# Calculated density and mean nearest-neighbour distance for crystals of three elements

Calculations with MACE-MPA-0 in MACE 0.3.16 were carried out for 13 crystals of three elements, and the resulting density and mean nearest-neighbour distance are tabulated below. The mean atomic mass column follows directly from the formula, not from the calculations.

```
crystal            mean atomic mass (u)  density (g/cm³)  mean nearest-neighbour distance (Å)
Mg2GaIn (F222)                     58.3            4.405                                 3.07
NaBiSe2 (P4/mmm)                   97.5            6.110                                 2.92
Si2GeSb4 (P2_1/m)                  88.0            4.507                                 2.67
ZrPtSi (Pnma)                     104.8           10.488                                 2.59
Al3AsP2 (P-3m1)                    36.3            3.570                                 2.54
MnGaFe (P6_3/mmc)                  60.2            7.827                                 2.45
GaIn3N4 (Pmm2)                     58.8            6.812                                 2.11
Bi2TeO6 (Cmce)                     71.3            8.361                                 2.09
Zr2N2O (Cc)                        45.3            5.672                                 2.08
GaAlN2 (Pmm2)                      31.2            4.638                                 1.92
TiGeO4 (P-42_1m)                   30.7            5.030                                 1.92
ZnGeN2 (R3m)                       41.5            5.682                                 1.90
SiC2O6 (C222)                      16.5            2.687                                 1.41
```

A mean nearest-neighbour distance of 3.07 Å is calculated for Mg2GaIn, the largest value in the table. The smallest, 1.41 Å, belongs to SiC2O6. A tendency is seen for the mean nearest-neighbour distance to be larger in crystals whose mean atomic mass is higher. ZrPtSi does not follow this tendency. Compared with Mg2GaIn, it has the higher mean atomic mass (104.8 u against 58.3 u), but the smaller mean nearest-neighbour distance (2.59 Å against 3.07 Å). The tendency is likewise not followed by Bi2TeO6 when compared with Al3AsP2. With 71.3 u against 36.3 u, the mean atomic mass of Bi2TeO6 is higher, while its mean nearest-neighbour distance of 2.09 Å is smaller than the mean nearest-neighbour distance of 2.54 Å found for Al3AsP2. The mean atomic mass of Mg2GaIn (58.3 u) is close to that of GaIn3N4 (58.8 u), while the mean nearest-neighbour distance differs markedly: 3.07 Å against 2.11 Å.